The table covers 11 crystals of three elements. Their minimum direct gap and volume per atom were obtained from calculations with LDA in ABINIT.

| crystal | structure | minimum direct gap (eV) | volume per atom (Å³) |
|---|---|---|---|
| Si3GeO8 | Cmmm | 4.28 | 7.972 |
| In3AsP2 | P3m1 | 0.17 | 25.522 |
| Al3BN4 | P3m1 | 4.73 | 9.101 |
| InAlN2 | P-4m2 | 1.33 | 12.398 |
| NaCoO2 | R-3m | 0.83 | 8.867 |
| YGa5N6 | P3m1 | 1.85 | 11.983 |
| Li8SnO6 | P6_3cm | 2.54 | 9.341 |
| Al5InN6 | P-3m1 | 3.54 | 8.725 |
| MgSnAs2 | I-42d | 0.50 | 26.758 |
| TaAlPt | half-Heusler | 0.49 | 17.665 |
| AlIn3Sb4 | P-43m | 0.15 | 32.124 |

Across the table, the minimum direct gap largely falls as the volume per atom rises. Compare Al3BN4 and Al5InN6: volume per atom 9.101 Å³ and 8.725 Å³, minimum direct gap 4.73 eV and 3.54 eV. Despite the larger volume per atom, Al3BN4 has the larger minimum direct gap. The minimum direct gap ranges from 0.15 eV for AlIn3Sb4 to 4.73 eV for Al3BN4.